**Point defects in crystals that contain fluorine: gap between filled and empty levels, maximum shift of a host atom and outward shift of the neighbours**

Each row is one of 12 point defects in crystals that contain fluorine. The columns hold gap between filled and empty levels, maximum shift of a host atom and outward shift of the neighbours. The values come from PBEsol calculations run in GPAW.

```
crystal,crystal structure,defect,gap between filled and empty levels (eV),max. shift of a host atom (Å),mean outward shift of neighbours (Å)
BaSnF4,–,"Ba vacancy, sheet, cell of 23 atoms",0.000,1.08,0.38
WO2F2,–,"F vacancy, sheet, cell of 19 atoms",0.000,0.40,0.31
MgCdF4,Cmmm,"Mg vacancy, +1.5% biaxial strain in the (010) plane, cell of 23 atoms",0.000,0.31,0.27
SrBiS2F,–,"F vacancy, sheet, cell of 19 atoms",0.000,0.45,0.19
NiPtF6,R-3,"Pt vacancy, cell of 31 atoms",0.000,0.24,0.16
K2Na3F5,R-3m,"F vacancy (site 2 of 3), cell of 29 atoms",0.000,0.12,0.10
K2PtF6,P-3m1,"K vacancy, cell of 26 atoms",0.000,0.16,0.06
Sr3CaHF7,Amm2,"F vacancy (site 2 of 5), cell of 23 atoms",0.890,0.05,0.00
RbKAl2F8,Cmmm,"F vacancy (site 3 of 3), cell of 23 atoms",0.791,0.11,-0.02
FeF2,P4_2/mnm,"F vacancy, cell of 23 atoms",0.000,0.14,-0.09
K3SiF7,P4/mbm,"F vacancy (3-fold site), cell of 43 atoms",1.486,0.13,-0.13
MnNiF4,Cmmm,"F vacancy (next to 2 Mn and 1 Ni), cell of 23 atoms",0.185,0.32,-0.16
```

The outward shift of the neighbours ranges from -0.16 Å for the F vacancy in MnNiF4 to 0.38 Å for the Ba vacancy in BaSnF4. The gaps between filled and empty levels mostly run against the outward shifts of the neighbours. A crystal with a larger outward shift of the neighbours usually has a smaller gap between filled and empty levels. The F vacancy in Sr3CaHF7 and the F vacancy in FeF2 are one exception to this. The outward shift of the neighbours of the F vacancy in Sr3CaHF7 is larger (0.00 Å against -0.09 Å). Its gap between filled and empty levels is larger (0.890 eV against 0.000 eV).